We calculated the substitution energy and maximum gap near the Fermi level of 10 point defects in crystals that contain oxygen with PBEsol, using the unnamed plane-wave code. The results are shown in the table below.

<table>
<tr><th>crystal</th><th>crystal structure</th><th>defect</th><th>substitution energy (eV)</th><th>max. gap near the Fermi level (eV)</th></tr>
<tr><td>HfTiO4</td><td>I-4m2</td><td>Pd-doped, cell of 30 atoms</td><td>9.0</td><td>1.410</td></tr>
<tr><td>SiO2</td><td>P4_12_12</td><td>Se-doped, cell of 24 atoms</td><td>7.8</td><td>3.736</td></tr>
<tr><td>MgAl2O4</td><td>Cmcm</td><td>S-doped, cell of 70 atoms</td><td>5.8</td><td>3.739</td></tr>
<tr><td>Ca2GeO4</td><td>P2_1/c</td><td>N-doped, cell of 28 atoms</td><td>5.3</td><td>2.775</td></tr>
<tr><td>BaY2O4</td><td>spinel</td><td>Cs-doped, cell of 56 atoms</td><td>4.9</td><td>3.285</td></tr>
<tr><td>GaInO3</td><td>Cm</td><td>Hg-doped, cell of 30 atoms</td><td>4.6</td><td>0.518</td></tr>
<tr><td>NbGaO4</td><td>C2/m</td><td>S-doped, cell of 36 atoms</td><td>4.0</td><td>2.542</td></tr>
<tr><td>SrTiO3</td><td>cubic perovskite</td><td>H-doped, cell of 40 atoms</td><td>4.0</td><td>2.011</td></tr>
<tr><td>BaInBO3F2</td><td>P-62c</td><td>Be-doped, cell of 48 atoms</td><td>3.4</td><td>3.509</td></tr>
<tr><td>ThO2</td><td>fluorite</td><td>F-doped, cell of 24 atoms</td><td>1.6</td><td>4.173</td></tr>
</table>

The crystal with the largest maximum gap near the Fermi level is F-doped ThO2 (4.173 eV), and the one with the smallest maximum gap near the Fermi level is Hg-doped GaInO3 (0.518 eV). The maximum gap near the Fermi level and the substitution energy show no clear connection in these results. The defects here are neutral, and their energies are given for atoms exchanged with the pure elements.